Computed surface energy and mean nearest-neighbour distance for films with (0001) faces

The table lists 15 films with (0001) faces with their surface energy and mean nearest-neighbour distance. All values were calculated with PBEsol in Quantum ESPRESSO 7.5.

```
crystal         crystal structure    film  surface energy (J/m²)  mean nearest-neighbour distance (Å)
NbSi2(0001)                P6_422   6.6 Å                    2.5                                 2.58
SiO2(0001)                 P3_121   9.1 Å                    2.4                                 1.59
Ge3N4(0001)                P6_3/m   4.6 Å                    2.2                                 1.79
Hf(0001)                      hcp  10.0 Å                    1.9                                 2.96
V2O3(0001)                   R-3c   7.1 Å                    1.9                                 1.86
Ti3Sn(0001)              P6_3/mmc   4.7 Å                    1.7                                 2.72
Fe3Sn(0001)              P6_3/mmc   8.5 Å                    1.7                                 2.51
Pd(0001)                      hcp  13.7 Å                    1.6                                 2.72
AlP(0001)                    R-3m  19.7 Å                    1.5                                 2.32
Sc(0001)                      hcp  10.2 Å                    1.4                                 3.11
Ag(0001)                     R-3m   4.7 Å                    1.0                                 2.84
TlMo3Te3(0001)             P6_3/m   4.6 Å                    0.9                                 2.74
In(0001)                 P6_3/mmc  13.6 Å                    0.5                                 3.29
Pb(0001)                      hcp   8.7 Å                    0.4                                 3.44
Sb(0001)                     R-3m  11.0 Å                    0.3                                 2.92
```

The surface energy and the mean nearest-neighbour distance tend to move in opposite directions. A higher surface energy usually comes with a smaller mean nearest-neighbour distance. Compare Hf(0001) with AlP(0001). The surface energy is 1.9 J/m² for Hf(0001) and 1.5 J/m² for AlP(0001). The mean nearest-neighbour distance is 2.96 Å for Hf(0001) and 2.32 Å for AlP(0001), so it is larger for the crystal with the higher surface energy. Likewise, NbSi2(0001) and V2O3(0001) run against the tendency. For NbSi2(0001), the surface energy is 2.5 J/m² and the mean nearest-neighbour distance is 2.58 Å. For V2O3(0001), the values are 1.9 J/m² and 1.86 Å. So NbSi2(0001) has the higher surface energy but the larger mean nearest-neighbour distance. Of all crystals in the table, NbSi2(0001) has the highest surface energy and Sb(0001) the lowest.